# Calculated band gaps of crystals of three elements

The band gaps of 6 crystals of three elements were calculated with VASP 6.6.1 at the PBE+D4 level and are collected in the table. Relaxation of the structures had been done with LDA ahead of these runs. Note on the columns: the mean atomic mass is taken from the formula, not calculated.

| crystal | band gap (eV) | mean atomic mass (u) |
|---|---|---|
| GaInBi2 (P-4m2) | 0.000 | 151 |
| InAg3Se2 (Pmmm) | 0.000 | 99 |
| Na3InSe2 (Pmmm) | 0.000 | 57 |
| Sr2CaF6 (P-3m1) | 7.224 | 37 |
| AlGaO3 (R3c) | 4.225 | 29 |
| Li6MgCl8 (Fm-3m) | 6.422 | 23 |

- The mean band gap is 0.000 eV for the 3 crystals that contain indium and 5.957 eV for the others.
- In most cases a crystal with a larger band gap has a lower mean atomic mass.
- The tendency does not hold for Sr2CaF6 against AlGaO3: the band gap is larger for Sr2CaF6 (7.224 eV against 4.225 eV), whereas its mean atomic mass is higher (37 u against 29 u).